# Data brief: mean nearest-neighbour distance, formation energy and density of crystals that contain platinum

For 8 crystals that contain platinum, the mean nearest-neighbour distance, formation energy and density were calculated with PBEsol using VASP. The results are tabulated below.

| crystal | structure | mean nearest-neighbour distance (Å) | formation energy (eV/atom) | density (g/cm³) |
|---|---|---|---|---|
| Pt3Sn7 | Im-3m | 2.795 | -0.35 | 10.56 |
| Fe2Co3Cu2Pt7 | P4mm | 2.619 | -0.14 | 16.05 |
| PdPtI4 | Pc | 2.602 | -0.40 | 7.17 |
| PtI2 | P2_1/c | 2.595 | -0.35 | 7.84 |
| Fe2Ni3Pt3 | P-4m2 | 2.569 | -0.16 | 14.41 |
| Ta5Pt3Si8 | Pm | 2.475 | -0.46 | 11.94 |
| PdPt3As8 | R-3 | 2.451 | -0.50 | 10.00 |
| Ba3PtO4 | I4/mmm | 2.289 | -2.19 | 7.90 |

Of all entries, Fe2Co3Cu2Pt7 gave the highest formation energy (-0.14 eV/atom) and Ba3PtO4 the lowest (-2.19 eV/atom). A higher formation energy tended to go with a larger mean nearest-neighbour distance. Fe2Ni3Pt3 and PdPtI4 went against this tendency. Fe2Ni3Pt3 had the higher formation energy (-0.16 eV/atom against -0.40 eV/atom), yet its mean nearest-neighbour distance (2.569 Å) was smaller than that of PdPtI4 (2.602 Å).